For this part of the report, 11 films with (100) faces were calculated with LDA in SIESTA 5.4.2, and their work function and mean nearest-neighbour distance are given in the table.

| crystal | crystal structure | film | work function (eV) | mean nearest-neighbour distance (Å) |
|---|---|---|---|---|
| Hf4CN(100) | Cmmm | 7.6 Å | 3.33 | 2.19 |
| AlNi3Ge2(100) | – | 8 Å, Al at the surface | 4.13 | 2.33 |
| CuAuSn(100) | I4/mmm | 4.1 Å | 4.40 | 2.58 |
| Li5Mg6Al9(100) | – | 10 Å, Mg at the surface | 3.38 | 2.79 |
| NiSi(100) | – | 10 Å, Si at the surface | 4.84 | 2.25 |
| Al4CuRu(100) | I422 | 12.0 Å | 4.13 | 2.48 |
| Ca3Mg2N10(100) | – | 9 Å, Mg at the surface | 3.07 | 1.62 |
| NiIrSi2(100) | Pmn2_1 | 7.0 Å | 4.95 | 2.28 |
| InNiAg(100) | I4mm | 4.7 Å | 4.31 | 2.58 |
| WP(100) | Pnma | 14.2 Å | 5.00 | 2.44 |
| InSb(100) | I-4m2 | 11.6 Å | 4.48 | 3.00 |

The largest mean nearest-neighbour distance in the table was found for InSb(100), at 3.00 Å, while the smallest mean nearest-neighbour distance was that of Ca3Mg2N10(100), at 1.62 Å. No clear relation between work function and mean nearest-neighbour distance could be seen in this table. With a work function of 3.33 eV, Hf4CN(100) was almost level with Li5Mg6Al9(100), which had 3.38 eV. The mean nearest-neighbour distance of the two, however, was 2.19 Å and 2.79 Å, a clear difference.